**Table of densities of states near the Fermi level for crystals of space group I4/mmm**

Here we collect the densities of states near the Fermi level of 19 crystals of space group I4/mmm. The values come from calculations with AM05, run in VASP 6.6.1. A separate relaxation with PBE gave the crystal structures used here. The formula alone gives the mean atomic mass. No calculation is needed for it.

```
crystal   DOS within 0.2 eV of the Fermi level (states/eV per atom)  mean atomic mass (u)
ZrGa8                                                          0.57                    72
YAg2                                                           0.43                   102
Hf2WC3                                                         0.36                    96
LuNi2Ge2                                                       0.65                    88
WGe2                                                           0.30                   110
KFe2As2                                                        0.89                    60
BaCo2As2                                                       0.79                    81
MnGaNi2                                                        0.52                    61
Co2NiSi6                                                       0.25                    38
V2WC3                                                          0.52                    54
Sn                                                             0.54                   119
MoSi2                                                          0.09                    51
V2O5                                                           0.32                    26
TiGa8                                                          0.67                    67
Zr2WC3                                                         0.38                    67
LaAu2Si2                                                       0.28                   118
HfGa8                                                          0.51                    82
Ti2WC3                                                         0.36                    53
Ta2WC3                                                         0.38                    97
```

The mean atomic mass and the density of states near the Fermi level appear unrelated in this table. In the series TiGa8 0.67 states/eV per atom, ZrGa8 0.57 states/eV per atom, HfGa8 0.51 states/eV per atom, one element moves down its group. The density of states near the Fermi level decreases with each step. Crystals that contain silicon number 3. On average their density of states near the Fermi level is 0.21 states/eV per atom, against 0.51 states/eV per atom for the others. KFe2As2 and MnGaNi2 have nearly the same mean atomic mass, 60 u and 61 u. Their density of states near the Fermi level differs clearly: 0.89 states/eV per atom against 0.52 states/eV per atom.